## Crystals of space group Pm-3m: Drude plasma energy and volume per atom

We tabulate the Drude plasma energy and volume per atom for 9 crystals of space group Pm-3m. Every entry was calculated. The method is r2SCAN, and the program is the unnamed code.

```
crystal,Drude plasma energy (eV),volume per atom (Å³)
LuRh3B,3.7,14.211
La3GaO,4.0,25.130
Sc3InB,2.8,20.520
Ga3InN,5.9,16.931
La3InO,3.8,26.305
Ca3MgO,3.9,24.394
La3AlO,3.9,25.584
YSc3N,4.2,20.047
La3YO,4.0,28.008
```

Ga3InN has the highest Drude plasma energy in the table, at 5.9 eV. Sc3InB has the lowest, at 2.8 eV. Knowing the volume per atom does not help to predict the Drude plasma energy for these crystals. In the series La3AlO 3.9 eV, La3GaO 4.0 eV, La3InO 3.8 eV, one element moves down its group. The Drude plasma energy neither rises nor falls all the way.